## Table of crystals that contain oxygen with their mean nearest-neighbour distance, density and band gap

For 13 crystals that contain oxygen, the table gives mean nearest-neighbour distance, density and band gap. Everything in it was computed with PBE+D3(BJ) in CP2K. The mean atomic mass column comes straight from the formula, not from the calculations.

```
crystal             mean nearest-neighbour distance (Å)  density (g/cm³)  band gap (eV)  mean atomic mass (u)
Ag6BrClO2 (P4/mmm)                                 2.42            7.291           0.00                 79.46
RbKSn2O3 (R-3m)                                    2.36            4.289           1.01                 58.57
SnO (P4/nmm)                                       2.27            6.148           0.00                 67.35
PbO2 (rutile)                                      2.20            9.054           0.00                 79.73
ZnO (zinc blende)                                  1.99            5.563           0.65                 40.69
MgZnO2 (P3m1)                                      1.99            4.153           1.69                 30.42
Li2MgGeO4 (C2/m)                                   1.98            4.050           3.27                 21.85
Se3O4 (Pmmm)                                       1.93            3.926           0.00                 42.99
Al2CO (R3m)                                        1.91            3.000           0.00                 20.49
In2Si2O7 (C2/m)                                    1.73            4.885           2.68                 36.16
SiGeO4 (C222_1)                                    1.66            3.295           4.13                 27.45
LiPH2O2 (C2/m)                                     1.54            1.645           5.31                 11.99
H3OF (Pnma)                                        1.12            1.545           6.81                  7.60
```

As a rule, a higher density goes along with a higher mean atomic mass in this table, though it doesn't hold for every pair. ZnO doesn't fit that tendency. Its density is higher than that of RbKSn2O3 (5.563 g/cm³ against 4.289 g/cm³), yet its mean atomic mass is lower (40.69 u against 58.57 u). Even though its atoms are heavier, RbKSn2O3 comes out less dense than ZnO. The reason is the volume per atom, 22.68 Å³ for RbKSn2O3 versus 12.15 Å³ for ZnO. Since density is mean atomic mass divided by that volume, the extra room more than cancels the extra mass. PbO2 has the highest density in the table (9.054 g/cm³), and H3OF has the lowest density (1.545 g/cm³).